The table lists 14 crystals that contain sulfur with their formation energy and mean nearest-neighbour distance. All values were calculated with PBE+D3(BJ) in VASP 6.6.1.

| crystal | structure | formation energy (eV/atom) | mean nearest-neighbour distance (Å) |
|---|---|---|---|
| Li2Bi2SO3 | Imm2 | −1.24 | 2.2509 |
| Zr2VSe4S2 | C2/m | −1.16 | 2.5151 |
| Nb2W2SeS7 | Pm | −1.00 | 2.4299 |
| NbMoSeS3 | P-6m2 | −0.98 | 2.4534 |
| TaW3SeS7 | P3m1 | −0.93 | 2.4324 |
| NbWSe2S2 | Cm | −0.87 | 2.4586 |
| MoSeS | C2/m | −0.84 | 2.4394 |
| WMo3Te2S6 | Pm | −0.76 | 2.4517 |
| TaReSe2S2 | P3m1 | −0.63 | 2.4674 |
| ZrGe2SnS8 | Pmm2 | −0.56 | 2.4244 |
| W2Sn2SeS7 | P3m1 | −0.45 | 2.5123 |
| SeS3 | P3_121 | −0.04 | 2.1179 |
| PdS2 | P6_3/mmc | 0.01 | 2.2163 |
| Pt4TeSe3S4 | P3m1 | 0.04 | 2.5143 |

No clear link between the mean nearest-neighbour distance and the formation energy appears in these results. The mean nearest-neighbour distance of Zr2VSe4S2 is 2.5151 Å, close to the 2.5123 Å of W2Sn2SeS7. The formation energy, however, is −1.16 eV/atom for Zr2VSe4S2 and −0.45 eV/atom for W2Sn2SeS7. Pt4TeSe3S4 has the highest formation energy in the table, 0.04 eV/atom. Li2Bi2SO3 has the lowest, −1.24 eV/atom.